LDA calculations in GPAW 26.7.0 supplied the maximum atomic spin moment and gap between filled and empty levels of the 8 point defects in crystals that contain nitrogen in the following table. Structural relaxation preceded these calculations and was done with r2SCAN.

| crystal | crystal structure | defect | max. spin moment of an atom (μB) | gap between filled and empty levels (eV) |
|---|---|---|---|---|
| Si3Sn3N8 | C2 | Ga-doped, cell of 28 atoms | 0.060 | 0.000 |
| InAlN2 | P3m1 | Pb-doped, cell of 36 atoms | 0.116 | 0.000 |
| Si3Ge2SnN8 | C2 | Ge vacancy, cell of 27 atoms | 0.283 | 0.000 |
| GaN | zinc blende | V-doped, cell of 32 atoms | 1.630 | 0.000 |
| AlBN2 | P-4m2 | Pb-doped, cell of 32 atoms | 0.132 | 0.093 |
| AlGaB2N4 | Amm2 | N vacancy (next to 2 Al and 2 B), cell of 31 atoms | 0.059 | 0.117 |
| Si5GeN8 | I-4 | Bi-doped, cell of 56 atoms | 0.134 | 0.182 |
| BN | zinc blende | F interstitial, cell of 55 atoms | 0.291 | 0.422 |

Averaged over the 3 crystals that contain boron, the gap between filled and empty levels is 0.211 eV, against 0.036 eV for the others. Between maximum atomic spin moment and gap between filled and empty levels the table reveals no consistent trend.